Here are the mean nearest-neighbour distance, minimum direct gap and ionisation energy of 19 films with (10-10) faces. None of these values is taken from experiment: each comes from my own r2SCAN calculation in VASP.

| crystal | crystal structure | film | mean nearest-neighbour distance (Å) | minimum direct gap (eV) | ionisation energy (eV) |
|---|---|---|---|---|---|
| ScGaN2(10-10) | R-3m | 4.5 Å | 1.93 | 0.25 | 3.038 |
| GaSb(10-10) | wurtzite | 14.9 Å | 2.63 | 0.82 | 4.621 |
| NaLaTe2(10-10) | R-3m | 5.3 Å | 3.05 | 0.90 | 4.701 |
| InSb(10-10) | wurtzite | 11.9 Å | 2.81 | 0.83 | 4.747 |
| GaAs(10-10) | wurtzite | 10.3 Å | 2.42 | 1.37 | 5.127 |
| InN(10-10) | wurtzite | 12.4 Å | 2.11 | 0.35 | 5.226 |
| Al2GaB3N6(10-10) | P31m | 8.6 Å | 1.59 | 3.12 | 5.319 |
| CdPbSeS(10-10) | P6_3mc | 10.7 Å | 2.66 | 1.85 | 5.534 |
| CdTe(10-10) | wurtzite | 15.9 Å | 2.80 | 1.55 | 5.538 |
| KAgBr2(10-10) | P-3m1 | 11.0 Å | 2.94 | 2.76 | 5.660 |
| AlAs(10-10) | wurtzite | 7.0 Å | 2.40 | 2.21 | 5.661 |
| Cd2SeS(10-10) | P6_3mc | 3.7 Å | 2.49 | 2.07 | 5.827 |
| ZnO(10-10) | wurtzite | 5.6 Å | 1.88 | 1.66 | 5.951 |
| CdSe(10-10) | wurtzite | 14.9 Å | 2.62 | 1.44 | 5.963 |
| ZnSe(10-10) | P6_3mc | 3.4 Å | 2.37 | 2.65 | 6.003 |
| Cs2MgCdBr6(10-10) | P-3m1 | 19.7 Å | 2.91 | 3.99 | 6.108 |
| CdS(10-10) | wurtzite | 10.7 Å | 2.49 | 1.87 | 6.186 |
| LiGaPb2O6(10-10) | P-31m | 9.3 Å | 1.93 | 1.08 | 6.566 |
| HfSiO4(10-10) | P6_3mc | 5.1 Å | 1.69 | 5.27 | 7.967 |

- Crystals with a higher ionisation energy mostly have a larger minimum direct gap as well.
- Not every pair follows this. For LiGaPb2O6(10-10) the ionisation energy is 6.566 eV and for Al2GaB3N6(10-10) it is 5.319 eV, so LiGaPb2O6(10-10) has the higher ionisation energy, yet the minimum direct gap of LiGaPb2O6(10-10), 1.08 eV, is smaller than that of Al2GaB3N6(10-10), 3.12 eV.
- The mean ionisation energy is 6.828 eV among the 3 crystals that contain oxygen and 5.329 eV among the others.
- In this table HfSiO4(10-10) has the highest ionisation energy, 7.967 eV, and ScGaN2(10-10) the lowest, 3.038 eV.
- For InN(10-10) the ionisation energy is 5.226 eV, for Al2GaB3N6(10-10) it is 5.319 eV, nearly the same value. The minimum direct gap, in contrast, is 0.35 eV for InN(10-10) and 3.12 eV for Al2GaB3N6(10-10).